# Mean nearest-neighbour distance and density across crystals of space group I-42d that contain nitrogen

For 13 crystals of space group I-42d that contain nitrogen, the table gives the mean nearest-neighbour distance and density as calculated with PET-OMat-S in UPET.

| crystal | mean nearest-neighbour distance (Å) | density (g/cm³) |
|---|---|---|
| ScInN2 | 2.1325 | 5.07 |
| GeSnN2 | 2.0586 | 6.13 |
| CaGeN2 | 2.0233 | 4.29 |
| MgGeN2 | 1.9418 | 4.29 |
| GeSn2N4 | 1.9276 | 6.21 |
| SiGeN2 | 1.9162 | 4.33 |
| MgSiN2 | 1.8501 | 3.09 |
| TiSi2N4 | 1.7855 | 3.55 |
| CuPN2 | 1.7727 | 5.21 |
| Si2GeN4 | 1.7689 | 4.23 |
| LiPN2 | 1.7631 | 2.89 |
| BeSiN2 | 1.7615 | 3.18 |
| MgCN2 | 1.4388 | 1.87 |

Mean nearest-neighbour distance and density mostly rise together: a larger mean nearest-neighbour distance usually means a higher density. Not all crystals follow this. CaGeN2 has a larger mean nearest-neighbour distance than CuPN2 (2.0233 Å against 1.7727 Å) but a lower density (4.29 g/cm³ against 5.21 g/cm³). ScInN2 also deviates. Its mean nearest-neighbour distance of 2.1325 Å is larger than the 1.9276 Å of GeSn2N4, but its density of 5.07 g/cm³ is lower than the 6.21 g/cm³ of GeSn2N4. Mean density: 3.08 g/cm³ for the 3 crystals that contain magnesium, 4.51 g/cm³ for the others. The highest density belongs to GeSn2N4 at 6.21 g/cm³, the lowest density to MgCN2 at 1.87 g/cm³. CuPN2 (1.7727 Å) and BeSiN2 (1.7615 Å) hardly differ in mean nearest-neighbour distance, but their density is 5.21 g/cm³ and 3.18 g/cm³.